## Table of density of states near the Fermi level, degree of spin polarisation near the Fermi level and maximum atomic spin moment for crystals that contain iron

The following table gives calculated density of states near the Fermi level, degree of spin polarisation near the Fermi level and maximum atomic spin moment for 9 crystals that contain iron. The calculations used WC as implemented in GPAW 26.7.0. All structures had been relaxed with PBEsol prior to the calculations reported here. The mean atomic mass is given by the composition alone and requires no calculation of the crystal.

\begin{tabular}{lrrrrr}
\hline
crystal & structure & mean atomic mass (u) & DOS within 0.2 eV of the Fermi level (states/eV per atom) & degree of spin polarisation (\%) & max. spin moment of an atom (μB) \\
\hline
Fe2O3 & R-3c & 31.9 & 0.8 & 99.5 & 0.9 \\
FeGe & P2\_13 & 64.2 & 0.9 & 62.7 & 1.1 \\
FeB & Pnma & 33.3 & 0.8 & 76.7 & 1.2 \\
Fe3Te4 & C2/m & 96.8 & 0.8 & 7.9 & 2.0 \\
LaFeO3 & R-3c & 48.6 & 0.6 & 64.7 & 2.5 \\
Fe2NiPt & Pmmm & 91.4 & 0.6 & 37.9 & 2.6 \\
FeCu2SnS4 & I-42m & 53.7 & 0.4 & 47.9 & 2.8 \\
FeCoPd2 & Pmmm & 81.9 & 1.0 & 72.0 & 2.9 \\
FePd2Pt & Heusler & 115.9 & 0.8 & 19.2 & 3.1 \\
\hline
\end{tabular}

Crystals with a higher mean atomic mass generally have a lower degree of spin polarisation near the Fermi level. FeCoPd2 has a higher mean atomic mass than FeCu2SnS4 (81.9 u against 53.7 u), yet its degree of spin polarisation near the Fermi level is higher, at 72.0 % against 47.9 %. Among the crystals listed, Fe2O3 has the highest degree of spin polarisation near the Fermi level, at 99.5 %, and Fe3Te4 the lowest degree of spin polarisation near the Fermi level, at 7.9 %.